# Mean nearest-neighbour distance and surface energy of films with (001) faces

The mean nearest-neighbour distance and surface energy shown for these 9 films with (001) faces come from MEAM calculations run in LAMMPS.

| crystal | crystal structure | film | mean nearest-neighbour distance (Å) | surface energy (J/m²) |
|---|---|---|---|---|
| Li3Mg2(001) | C2/m | 8.9 Å | 2.8709 | 0.63 |
| Al(001) | fcc | 6.1 Å | 2.8600 | 0.85 |
| CoPd(001) | C2/m | 4.4 Å | 2.5158 | 2.00 |
| FeNi2(001) | I4/mmm | 21.2 Å | 2.4741 | 2.09 |
| Pt(001) | fcc | 21.8 Å | 2.7585 | 2.27 |
| Fe2Co(001) | Fmmm | 12.1 Å | 2.4369 | 2.41 |
| FeCo(001) | Cmme | 7.9 Å | 2.4280 | 2.41 |
| NbC(001) | rock salt | 13.5 Å | 2.2337 | 2.46 |
| CoPt(001) | C2/m | 17.7 Å | 2.5930 | 2.48 |

CoPt(001) has the highest surface energy in the table (2.48 J/m²). The lowest belongs to Li3Mg2(001) (0.63 J/m²). In most cases, a crystal with a higher surface energy has a smaller mean nearest-neighbour distance. One exception is CoPt(001). It has a higher surface energy than Fe2Co(001), 2.48 J/m² against 2.41 J/m², but a larger mean nearest-neighbour distance, 2.5930 Å against 2.4369 Å.